Minimum direct gaps of crystals that contain tin

For 13 crystals that contain tin, the minimum direct gaps given below were obtained from optB88-vdW calculations carried out in VASP. The calculations were performed on structures relaxed beforehand with rev-vdW-DF2. The mean atomic mass is included for reference. It is derived from the formula rather than from the calculations.

```json
[
  {"crystal": "CdSnF4", "structure": "R-3m", "mean atomic mass (u)": 51.2, "minimum direct gap (eV)": 3.276},
  {"crystal": "CdSnCl4", "structure": "C2/m", "mean atomic mass (u)": 62.2, "minimum direct gap (eV)": 3.210},
  {"crystal": "CdSnBr4", "structure": "C2/m", "mean atomic mass (u)": 91.8, "minimum direct gap (eV)": 2.695},
  {"crystal": "Ge3SnBr8", "structure": "P-6m2", "mean atomic mass (u)": 81.3, "minimum direct gap (eV)": 2.245},
  {"crystal": "CdSnI4", "structure": "C2/m", "mean atomic mass (u)": 123.1, "minimum direct gap (eV)": 2.084},
  {"crystal": "HfSnSeS3", "structure": "P3m1", "mean atomic mass (u)": 78.7, "minimum direct gap (eV)": 1.397},
  {"crystal": "GeSnPb2S4", "structure": "Pm", "mean atomic mass (u)": 91.7, "minimum direct gap (eV)": 1.083},
  {"crystal": "GeSnSe2", "structure": "Pmc2_1", "mean atomic mass (u)": 87.3, "minimum direct gap (eV)": 0.943},
  {"crystal": "Sn2SeS", "structure": "Pmn2_1", "mean atomic mass (u)": 87.1, "minimum direct gap (eV)": 0.910},
  {"crystal": "SnSe", "structure": "Pnma", "mean atomic mass (u)": 98.8, "minimum direct gap (eV)": 0.793},
  {"crystal": "Ge3SnTe2Se2", "structure": "Pm", "mean atomic mass (u)": 93.7, "minimum direct gap (eV)": 0.605},
  {"crystal": "SnPb3Te2Se2", "structure": "Pm", "mean atomic mass (u)": 144.2, "minimum direct gap (eV)": 0.316},
  {"crystal": "SnBiSbTe4", "structure": "R3m", "mean atomic mass (u)": 137.1, "minimum direct gap (eV)": 0.257}
]
```

Among these crystals, CdSnF4 has the largest minimum direct gap (3.276 eV) and SnBiSbTe4 the smallest minimum direct gap (0.257 eV). A larger minimum direct gap is, for most entries, accompanied by a lower mean atomic mass. CdSnI4 and Sn2SeS run counter to this tendency. With 2.084 eV, CdSnI4 has a larger minimum direct gap than Sn2SeS with 0.910 eV, but a higher mean atomic mass: 123.1 u compared with 87.1 u. The minimum direct gap decreases steadily along the series CdSnCl4 3.210 eV, CdSnBr4 2.695 eV, CdSnI4 2.084 eV, which descends one group of the periodic table.